The table lists 15 films that contain scandium with their surface energy and mean nearest-neighbour distance, calculated with rigid-ion Morse in LAMMPS 22 Jul 2025.

```
crystal           crystal structure    film  surface energy (J/m²)  mean nearest-neighbour distance (Å)
Ba3Sc2O6(101)                I4/mmm   4.0 Å                    0.9                               2.2306
GdScO3(100)                    Pnma   5.8 Å                    1.4                               2.0939
CaSc2ZrO6(010)               P2_1/c   5.1 Å                    1.2                               2.0615
Sc2O3(0001)                    R-3c   7.2 Å                    3.1                               2.0094
Sc2SnO5(001)                   Cmcm  10.4 Å                    1.4                               2.0065
LiScO2(001)                P4_12_12   6.6 Å                    1.3                               1.9722
ScAlO3(001)                    Pnma   9.9 Å                    2.3                               1.9207
MgSc2GeO6(010)               P2_1/c  10.6 Å                    1.8                               1.9183
CuScO2(11-20)                  R-3m   9.6 Å                    1.2                               1.9149
ScAlMgO4(11-20)                 R3m   4.9 Å                    1.7                               1.8920
ScZnAlO4(11-20)                 R3m   4.8 Å                    1.8                               1.8819
ScAlCu2O4(11-20)              P-3m1   6.0 Å                    1.0                               1.8595
ScAl3O6(10-10)                P-3m1  10.9 Å                    1.9                               1.8445
Sc2TiSiO7(010)                   Cm  13.1 Å                    1.5                               1.7537
Sc2Si2O7(110)                  C2/m  10.3 Å                    1.2                               1.6911
```

Of all entries, Sc2O3(0001) has the highest surface energy (3.1 J/m²) and Ba3Sc2O6(101) has the lowest (0.9 J/m²). The surface energy does not follow the mean nearest-neighbour distance in any clear way here. ScAlCu2O4(11-20) and ScAl3O6(10-10) have nearly the same mean nearest-neighbour distance, 1.8595 Å and 1.8445 Å, but clearly different surface energies, 1.0 J/m² and 1.9 J/m².